For 15 crystals that contain sulfur I give here the band gaps. The values come from my own calculations with GLLB-SC, run in GPAW 26.7.0. The structures used here had been relaxed beforehand with PBEsol, not with the method of the calculations themselves. The column of mean atomic mass needs no calculation, since the formula fixes it.

| crystal | mean atomic mass (u) | band gap (eV) |
|---|---|---|
| Ge5Te2Se2S (Cm) | 80.84 | 0.53 |
| Cd4Te2SeS (Pm) | 101.98 | 0.75 |
| CdSn2PbS4 (C2/m) | 85.66 | 0.92 |
| Tl3AsSe2S (Cm) | 125.44 | 1.09 |
| Cd6Te2SeS3 (Pmm2) | 92.07 | 1.38 |
| Sn2SeS3 (Ima2) | 68.76 | 1.62 |
| Cd2SeS (R3m) | 83.96 | 1.70 |
| Zn3HgSeS3 (P3m1) | 71.49 | 1.91 |
| ZrHf3S8 (I-42m) | 73.60 | 2.10 |
| Ag2S (Cmcm) | 82.60 | 2.12 |
| ZnCd3S4 (P3m1) | 66.36 | 2.56 |
| Mg5HgSe5S (Cm) | 62.42 | 3.02 |
| MgZn2SeS2 (I-4m2) | 49.69 | 3.56 |
| SiS2 (P6_222) | 30.74 | 3.78 |
| SiSnS4 (I-4) | 45.84 | 3.84 |

Where one crystal has a larger band gap than another, its mean atomic mass is usually lower. Compare Cd6Te2SeS3 and Ge5Te2Se2S. Although the band gap of Cd6Te2SeS3 (1.38 eV) is larger than that of Ge5Te2Se2S (0.53 eV), the mean atomic mass of Cd6Te2SeS3 (92.07 u) is higher than that of Ge5Te2Se2S (80.84 u).

Ag2S and Sn2SeS3 depart from the tendency as well. Although Ag2S has the larger band gap of the two (2.12 eV versus 1.62 eV), its mean atomic mass (82.60 u) is higher than that of Sn2SeS3 (68.76 u). The band gap ranges from 0.53 eV for Ge5Te2Se2S to 3.84 eV for SiSnS4.